For 6 crystals that contain germanium, we calculated the Young's modulus, longitudinal speed of sound, Debye temperature and maximum zone-centre phonon frequency without LO shift with r2SCAN, using GPAW 26.7.0. The results are collected in the table below.

| crystal | structure | Young's modulus (GPa) | longitudinal speed of sound (km/s) | elastic Debye temperature (K) | max. phonon at Γ, no LO shift (cm⁻¹) |
|---|---|---|---|---|---|
| LiAlGe | half-Heusler | 131.11 | 6.469 | 521 | 342.7 |
| SiGe7 | Amm2 | 102.57 | 5.131 | 340 | 394.6 |
| WGe | WC type | 285.59 | 5.189 | 381 | 272.9 |
| BaGaGeH | P3m1 | 92.19 | 4.310 | 316 | 1188.5 |
| SrScGeH | P-6m2 | 78.59 | 4.852 | 332 | 693.0 |
| SiGe | NiAs type | 88.82 | 5.201 | 342 | 266.1 |

Crystals with a higher longitudinal speed of sound tend to have a lower maximum zone-centre phonon frequency without LO shift, although the trend is not strict. LiAlGe runs against this trend. Its longitudinal speed of sound is higher than that of WGe (6.469 km/s against 5.189 km/s), yet its maximum zone-centre phonon frequency without LO shift is higher (342.7 cm⁻¹ against 272.9 cm⁻¹). The values of the maximum zone-centre phonon frequency without LO shift span a range between SiGe, at 266.1 cm⁻¹, and BaGaGeH, at 1188.5 cm⁻¹.